**Minimum optical phonon frequency and volume per atom calculated for crystals of space group P2_1/m**

In this example, 12 crystals of space group P2_1/m are compared. Their minimum optical phonon frequency and volume per atom were calculated with SevenNet-0, using SevenNet 0.13.0. No calculation is needed for the mean atomic mass, since it follows from the formula of each crystal.

| crystal | mean atomic mass (u) | min. optical phonon at Γ (cm⁻¹) | volume per atom (Å³) |
|---|---|---|---|
| TaWMo2N2 | 97 | 55.67 | 12.384 |
| BaSrI2F2 | 86 | 20.06 | 35.523 |
| NiPdSi2 | 55 | 91.73 | 13.738 |
| SnSO3 | 40 | 54.68 | 16.405 |
| NiRuSiGe | 65 | 83.44 | 13.772 |
| PtIrSi2 | 111 | 29.25 | 15.042 |
| Al2NiPd | 55 | 101.26 | 13.503 |
| GeSn2Te2Se | 107 | -44.66 | 30.149 |
| WMoO6 | 47 | -103.13 | 14.525 |
| Pt2SiGe | 123 | -28.30 | 16.278 |
| Ti2CoPtSi2 | 68 | 80.31 | 14.004 |
| In6Se7 | 96 | -28.09 | 27.135 |

- For Al2NiPd, the minimum optical phonon frequency is highest in the table, at 101.26 cm⁻¹. For WMoO6, it is lowest, at -103.13 cm⁻¹.
- As a rule, crystals with a higher minimum optical phonon frequency are seen to have a smaller volume per atom, although there are exceptions.
- An exception to this tendency is formed by BaSrI2F2 and WMoO6. The minimum optical phonon frequency of BaSrI2F2 is higher (20.06 cm⁻¹ against -103.13 cm⁻¹), yet its volume per atom (35.523 Å³) is larger than that of WMoO6 (14.525 Å³).
- A further exception is found for NiPdSi2 and TaWMo2N2. The higher minimum optical phonon frequency is held by NiPdSi2 (91.73 cm⁻¹ against 55.67 cm⁻¹), yet its volume per atom is larger: 13.738 Å³ compared with 12.384 Å³ for TaWMo2N2.
- If Pt2SiGe is compared with In6Se7, almost equal values of minimum optical phonon frequency are found, -28.30 cm⁻¹ and -28.09 cm⁻¹. The volume per atom is clearly different, though: 16.278 Å³ and 27.135 Å³.
- For the 3 crystals that contain nickel, the minimum optical phonon frequency averages 92.14 cm⁻¹. The remaining crystals average 3.98 cm⁻¹.

Imaginary phonon frequencies are reported in the table as negative values. It follows from such a value that the structure is unstable in its present form.